For 7 point defects in crystals that contain platinum, the maximum atomic spin moment and density of states near the Fermi level given here were obtained from LDA calculations carried out with SIESTA. The crystal structures used here had been relaxed beforehand with r2SCAN.

```
crystal     crystal structure                                      defect  max. spin moment of an atom (μB)  DOS within 0.4 eV of the Fermi level (states/eV per atom)
CoNiPt2Si2                R3m                                      25% Zn                             0.243                                                      0.733
VPt3                   I4/mmm                  Au-doped, cell of 32 atoms                             0.608                                                      0.937
Ni3Pt              Cu3Au type                  Au-doped, cell of 32 atoms                             0.627                                                      1.586
Al3NiPt                  P3m1                  Mn-doped, cell of 30 atoms                             2.463                                                      0.327
Fe3Ni5Pt4                Pmmm                                    12.5% Zn                             3.051                                                      0.989
Sc2MnPt9               P4/mmm  Pt vacancy (site 4 of 4), cell of 23 atoms                             3.745                                                      0.699
MnPt3              Cu3Au type                  Al-doped, cell of 32 atoms                             3.774                                                      0.822
```

At one end of the range stands Au-doped Ni3Pt, whose density of states near the Fermi level of 1.586 states/eV per atom is the highest in the table, and at the other end Mn-doped Al3NiPt, with 0.327 states/eV per atom. No evident connection between the maximum atomic spin moment and the density of states near the Fermi level emerges from these data.